Table of band gap and effective hole mass for crystals of two elements

Calculations with r2SCAN in Quantum ESPRESSO 7.5 gave the band gap and effective hole mass of 9 crystals of two elements, which are collected in this table. The crystal structures had been relaxed with PBEsol before these calculations. No calculation was needed for the mean atomic mass, which followed from the formula.

```
crystal           mean atomic mass (u)  band gap (eV)  hole mass (mₑ)
Li3P (P6_3/mmc)                  12.95           1.07           0.672
CsAu (CsCl type)                164.94           1.32           0.183
SiC7 (P-43m)                     14.02           2.85           0.389
BP (zinc blende)                 20.89           1.40           0.260
SiO2 (I-42d)                     20.03           6.37           3.165
AlN (wurtzite)                   20.49           4.67           0.660
CsN3 (P4/mmm)                    43.73           4.21           2.094
HfO2 (fluorite)                  70.16           3.98           0.690
ZrO2 (P4_2/mnm)                  41.07           4.21           1.940
```

In most cases, a larger effective hole mass went with a larger band gap. Li3P and SiC7 went against this. With an effective hole mass of 0.672 mₑ, Li3P exceeded SiC7, at 0.389 mₑ, yet the band gap of Li3P was 1.07 eV and thus smaller than the 2.85 eV of SiC7. A mean effective hole mass of 1.932 mₑ was found for the 3 crystals that contain oxygen, compared with 0.710 mₑ for the remaining ones. The calculated effective hole mass was largest for SiO2 (3.165 mₑ) and smallest for CsAu (0.183 mₑ). Similar effective hole masses did not mean similar band gaps. Li3P and AlN had effective hole masses of 0.672 mₑ and 0.660 mₑ but band gaps of 1.07 eV and 4.67 eV.